Gathered in the table are 7 crystals of space group Ibam that contain arsenic, together with their formation energy, lattice parameter c and maximum atomic spin moment as calculated with VASP 6.6.1 using PBE.

| crystal | formation energy (eV/atom) | c (Å) | max. spin moment of an atom (μB) |
|---|---|---|---|
| K2NaMnAs2 | -0.381 | 6.587 | 3.69 |
| K3MnAs2 | -0.334 | 6.733 | 3.65 |
| Na3FeAs2 | -0.331 | 5.914 | 2.85 |
| Ba2Fe3As4 | -0.595 | 5.701 | 1.96 |
| K2NaNiAs2 | -0.308 | 6.426 | 0.00 |
| Ba2Co3As2P2 | -0.670 | 5.335 | 0.00 |
| Co2PtAs2 | -0.091 | 5.161 | 0.00 |

On the whole, the lattice parameter c and the maximum atomic spin moment rise together: where the lattice parameter c is larger, the maximum atomic spin moment is usually larger too. One departure from the trend concerns K2NaNiAs2 and Ba2Fe3As4. Although the lattice parameter c of K2NaNiAs2 is larger, at 6.426 Å compared with 5.701 Å, its maximum atomic spin moment is smaller, 0.00 μB against 1.96 μB. Averaged over the 3 crystals that contain potassium, the lattice parameter c is 6.582 Å, while the other crystals average 5.528 Å.